**Films with (110) faces: computed mean nearest-neighbour distance and surface energy**

The table summarizes the mean nearest-neighbour distance and surface energy computed for 8 films with (110) faces, using the PET-OMat-S method as implemented in UPET 0.3.1.

```
crystal        crystal structure    film  mean nearest-neighbour distance (Å)  surface energy (J/m²)
HfC(110)             zinc blende   5.3 Å                                2.108                    1.9
ZnGeP2(110)                I-42d   7.8 Å                                2.324                    0.7
ZnS(110)             zinc blende  15.1 Å                                2.324                    0.4
MnCo2Si(110)             Heusler   5.9 Å                                2.385                    2.2
Co(110)                      fcc  10.0 Å                                2.410                    2.5
TiCo(110)              CsCl type   8.3 Å                                2.475                    1.7
AlAgRhRu(110)              F-43m   8.7 Å                                2.591                    1.4
GaAgTe2(110)               I-42d   6.7 Å                                2.641                    0.2
```

The upper end of the surface energy range is occupied by Co(110) (2.5 J/m²) and the lower end by GaAgTe2(110) (0.2 J/m²). The surface energies are not ordered in any evident manner by the mean nearest-neighbour distances. Averaged over the 3 crystals that contain cobalt, the surface energy amounts to 2.1 J/m². The average over the rest of the table is 0.9 J/m².